Densities of states near the Fermi level for a set of crystals that contain zinc

We consider here 8 crystals that contain zinc, whose densities of states near the Fermi level were computed with r2SCAN+SOC in the unnamed code and are listed in the table that follows. The crystal structures had previously been relaxed with r2SCAN. The mean atomic mass is not a result of the calculations but follows directly from the chemical formula.

```
crystal           mean atomic mass (u)  DOS within 0.2 eV of the Fermi level (states/eV per atom)
Zn3SiS (P3m1)                     51.3                                                       0.15
Zn5Au (P-62m)                     87.3                                                       0.15
Zn3Ag3Si2 (Pmm2)                  72.0                                                       0.29
Zn3Ag3Ge2 (Pmm2)                  83.1                                                       0.30
SrZnAu5 (I-4m2)                  162.5                                                       0.36
Y4Zn2CuIr (R-3m)                  92.8                                                       0.48
Sr2ZnPt (R3m)                    108.9                                                       0.54
Zr6ZnSb2 (P-62m)                  95.1                                                       0.54
```

On the whole, crystals with a higher density of states near the Fermi level also have a higher mean atomic mass, though the tendency is not without exceptions. Compare Zr6ZnSb2 with SrZnAu5. With 0.54 states/eV per atom against 0.36 states/eV per atom, Zr6ZnSb2 has a higher density of states near the Fermi level, yet its mean atomic mass of 95.1 u is lower than the 162.5 u of SrZnAu5.